The band gaps of 15 crystals that contain silver have been calculated with G0W0@PBE, using VASP. The results are collected in the following table. All calculations were performed on structures previously relaxed with PBEsol. The values of mean atomic mass were obtained from the formula, not from the calculations.

```
crystal                mean atomic mass (u)  band gap (eV)
GaAgTeSe (Cc)                            96          0.877
AgI (rock salt)                         117          1.297
LiAgTe (half-Heusler)                    81          1.437
Ta2CuAgO6 (R32)                          63          1.523
AgBr (zinc blende)                       94          2.228
KAgBr2 (P4/mmm)                          77          2.493
AgCl (wurtzite)                          72          2.527
NbAg3S4 (P-43m)                          68          2.641
LiAgCl2 (P4/mmm)                         46          2.841
KNa2AgO2 (I4mm)                          37          3.509
LiTaNbAgO6 (R3)                          48          3.695
LiAgCl2 (R-3m)                           46          4.386
Li2AgCl3 (Immm)                          38          4.470
Cs2InAgF6 (Fm-3m)                        60          4.725
K2AgCl3 (P-3m1)                          49          4.886
```

Crystals with a larger band gap tend to have a lower mean atomic mass. An exception is found in K2AgCl3 and KNa2AgO2: the band gap of K2AgCl3 is larger (4.886 eV against 3.509 eV), yet its mean atomic mass is higher (49 u against 37 u). Averaged over the 5 crystals that contain chlorine, the band gap is 3.822 eV, while the remaining crystals average 2.442 eV. The smallest band gap was calculated for GaAgTeSe and the largest for K2AgCl3, with values of 0.877 eV and 4.886 eV respectively.